We start with a table of 6 crystals of three elements. Its columns show the band gap and effective electron mass, each calculated with FLEUR MaX-R8.1 at the PBEsol level.

| crystal | structure | band gap (eV) | electron mass (mₑ) |
|---|---|---|---|
| CaSnO3 | cubic perovskite | 1.67 | 0.22 |
| NaAgCl2 | P4/mmm | 1.15 | 0.29 |
| Al4AsP3 | Amm2 | 1.20 | 0.30 |
| SrTiO3 | I4/mcm | 1.94 | 0.60 |
| ScNbO4 | Cmmm | 2.14 | 0.83 |
| LaH2F | P6/mmm | 2.30 | 1.63 |

As a rule, crystals with a larger band gap also have a larger effective electron mass, though there are exceptions. Compared with NaAgCl2, CaSnO3 has the larger band gap (1.67 eV against 1.15 eV), yet its effective electron mass of 0.22 mₑ is smaller than the 0.29 mₑ of NaAgCl2. The largest band gap in this table is that of LaH2F, 2.30 eV, while the smallest is that of NaAgCl2, 1.15 eV.